### Computed maximum atomic spin moment and density of states near the Fermi level for a set of crystals that contain strontium

Calculations with vdW-DF-C09, carried out in SIESTA 5.4.2, gave the maximum atomic spin moment and density of states near the Fermi level of 7 crystals that contain strontium shown in the table. Prior to these calculations, the structures were relaxed with r2SCAN.

| crystal | max. spin moment of an atom (μB) | DOS within 0.2 eV of the Fermi level (states/eV per atom) |
|---|---|---|
| SrRuO3 (I4/mcm) | 1.006 | 0.592 |
| SrCaRu2O6 (Imm2) | 1.170 | 0.587 |
| SrRuO3 (Imma) | 1.176 | 0.518 |
| SrZrVPbO6 (F-43m) | 0.881 | 0.327 |
| BaSrZrVO6 (F-43m) | 0.881 | 0.326 |
| SrCaZrVO6 (F-43m) | 0.863 | 0.313 |
| SrMgZrVO6 (F-43m) | 0.844 | 0.278 |

In most cases, a higher density of states near the Fermi level was accompanied by a larger maximum atomic spin moment. An exception was SrRuO3 (I4/mcm), whose density of states near the Fermi level of 0.592 states/eV per atom exceeded the 0.518 states/eV per atom of SrRuO3 (Imma), while its maximum atomic spin moment of 1.006 μB was smaller than the 1.176 μB of SrRuO3 (Imma). The density of states near the Fermi level was highest for SrRuO3 (I4/mcm) (0.592 states/eV per atom) and lowest for SrMgZrVO6 (0.278 states/eV per atom). Averaged over the 4 crystals that contain vanadium, the density of states near the Fermi level was 0.311 states/eV per atom, whereas the average over the rest was 0.566 states/eV per atom.